## Computed formation energy and volume per atom for crystals of space group I-4

The table lists the formation energy and volume per atom of 7 crystals of space group I-4, calculated with MACE-MPA-0 in MACE.

| crystal | formation energy (eV/atom) | volume per atom (Å³) |
|---|---|---|
| Zr2HfTiO8 | −3.4652 | 11.389 |
| SrCaHfNbO6 | −3.1786 | 13.375 |
| SrZrRuPbO6 | −2.2558 | 13.614 |
| BaSrRuSnO6 | −2.0692 | 13.751 |
| AlGaAg2S4 | −0.6481 | 21.976 |
| CaCu2GeSe4 | −0.5855 | 25.133 |
| TiAlAgTe4 | −0.3935 | 33.967 |

In this table, the sequence of crystals ordered by formation energy matches the sequence ordered by volume per atom in every position. TiAlAgTe4 and Zr2HfTiO8 mark the two ends of the formation energy range, at −0.3935 eV/atom and −3.4652 eV/atom respectively. Averaged over the 4 crystals that contain oxygen, the formation energy is −2.7422 eV/atom. For the remaining crystals the mean is −0.5424 eV/atom.